## Point defects in crystals that contain oxygen compared by defect formation energy, outward shift of the neighbours and maximum shift of a host atom

This table holds defect formation energy, outward shift of the neighbours and maximum shift of a host atom for 6 point defects in crystals that contain oxygen. The values come from PET-OMAD-S calculations run in UPET.

```
crystal     crystal structure                                             defect  defect formation energy (eV)  mean outward shift of neighbours (Å)  max. shift of a host atom (Å)
SrCaIr3O8                 R3m                       Ir vacancy, cell of 25 atoms                          2.23                                 0.267                          0.345
Ba3Ti2TaO9               Cmmm                       Ti vacancy, cell of 29 atoms                          9.04                                 0.176                          0.220
Zn2BiSbO6                 R-3                Zn-on-Sb antisite, cell of 40 atoms                          4.05                                 0.064                          0.210
ZrO2                   P2_1/c          O vacancy (3-fold site), cell of 23 atoms                          1.33                                 0.016                          0.202
GaIn3O6                    R3  Ga-on-In antisite (site 2 of 3), cell of 40 atoms                         -0.51                                -0.119                          0.163
Si2SnO6                    C2                Si-on-Sn antisite, cell of 36 atoms                         -4.33                                -0.305                          0.382
```

In most pairs, the crystal with the higher defect formation energy also has the larger outward shift of the neighbours. An exception appears with the Ti vacancy in Ba3Ti2TaO9 (defect formation energy 9.04 eV, outward shift of the neighbours 0.176 Å) and the Ir vacancy in SrCaIr3O8 (defect formation energy 2.23 eV, outward shift of the neighbours 0.267 Å): the crystal with the higher defect formation energy, the Ti vacancy in Ba3Ti2TaO9, has the smaller outward shift of the neighbours. No crystal here exceeds the outward shift of the neighbours of the Ir vacancy in SrCaIr3O8, which is 0.267 Å, and none falls below that of the Si-on-Sn antisite in Si2SnO6, which is -0.305 Å. The defects are neutral, and their energies refer to atoms exchanged with the pure elements.